Mean nearest-neighbour distance and work function for a set of films with (110) faces that contain tantalum

Below are mean nearest-neighbour distance and work function for 10 films with (110) faces that contain tantalum. These are calculated values, obtained with PBE in CP2K.

| crystal | crystal structure | film | mean nearest-neighbour distance (Å) | work function (eV) |
|---|---|---|---|---|
| Hf7Ta2C9(110) | – | 14 Å, Ta at the surface | 2.238 | 4.42 |
| Ta2VC3(110) | – | 9 Å, V at the surface | 2.106 | 4.41 |
| TaW3(110) | Fm-3m | 4.5 Å | 2.628 | 4.65 |
| TaNbC2(110) | P4/mmm | 4.4 Å | 2.136 | 3.46 |
| TaAs(110) | I4_1md | 6.1 Å | 2.591 | 4.14 |
| Ta(110) | bcc | 18.8 Å | 2.827 | 4.93 |
| TaC(110) | – | 9 Å, Ta at the surface | 2.161 | 4.01 |
| TiTaRu2(110) | P4/mmm | 6.6 Å | 2.652 | 4.68 |
| TaAsP(110) | C2/m | 12.3 Å | 2.554 | 5.19 |
| TaNbMo2(110) | Heusler | 9.0 Å | 2.733 | 4.49 |

Ta(110) and Ta2VC3(110) mark the two ends of the mean nearest-neighbour distance range. The value is 2.827 Å for Ta(110) and 2.106 Å for Ta2VC3(110). In most cases, the crystal with the larger mean nearest-neighbour distance also has the larger work function. TaNbMo2(110) and TaAsP(110) go against this tendency. TaNbMo2(110) has the larger mean nearest-neighbour distance of the two (2.733 Å against 2.554 Å). Yet its work function is smaller: 4.49 eV against 5.19 eV.